# Results for films with (100) faces: ionisation energy, mean nearest-neighbour distance and minimum direct gap

Listed are 17 films with (100) faces with their ionisation energy, mean nearest-neighbour distance and minimum direct gap, each calculated with PBEsol in VASP.

```
crystal          crystal structure                     film  ionisation energy (eV)  mean nearest-neighbour distance (Å)  minimum direct gap (eV)
LiSbTe2(100)               P-42_1m                   14.6 Å                   4.941                               2.8874                     0.75
Pb5TeSe4(100)                 C2/m                    6.3 Å                   4.605                               2.8496                     0.58
Mg2Zn3Te5(100)                Imm2                    6.6 Å                   5.381                               2.6275                     1.83
Zn3Hg2Te5(100)               I-4m2                    4.4 Å                   4.991                               2.6144                     1.48
Hg5TeSe2S2(100)               Imm2                    6.5 Å                   5.114                               2.5800                     0.48
AlIn2As3(100)                I-4m2                    8.4 Å                   5.023                               2.5384                     1.06
Al3In2As5(100)                Imm2                    8.3 Å                   5.238                               2.4803                     1.09
AlGa2As2P(100)               I-4m2                    7.9 Å                   5.204                               2.3892                     1.45
AlInP2(100)                 Pmn2_1                    6.0 Å                   5.541                               2.3837                     1.42
Ga3AsP2(100)                 I-4m2                    7.8 Å                   5.167                               2.3508                     1.48
Zn2CdSeS2(100)                Imm2                    5.9 Å                   5.758                               2.3470                     1.89
In3As2N(100)                 I-4m2                    4.1 Å                   4.652                               2.3421                     0.22
In5P3N2(100)                  Imm2                    3.9 Å                   5.473                               2.2386                     1.75
YSc4N5(100)                   C2/m                   13.9 Å                   3.849                               2.1429                     0.24
Mg4ZnO5(100)                     –  13 Å, Mg at the surface                   4.313                               2.0002                     0.19
Ga2InN3(100)                Cmc2_1                   14.9 Å                   6.112                               1.9492                     1.18
SiO2(100)                 I4_1/amd                    5.3 Å                   6.840                               1.6890                     4.17
```

At the extremes of minimum direct gap stand SiO2(100) with 4.17 eV and Mg4ZnO5(100) with 0.19 eV. Where the minimum direct gap is larger, the ionisation energy is mostly higher too. An exception is Zn3Hg2Te5(100): its minimum direct gap is larger than that of Al3In2As5(100) (1.48 eV against 1.09 eV), yet its ionisation energy is lower (4.991 eV against 5.238 eV).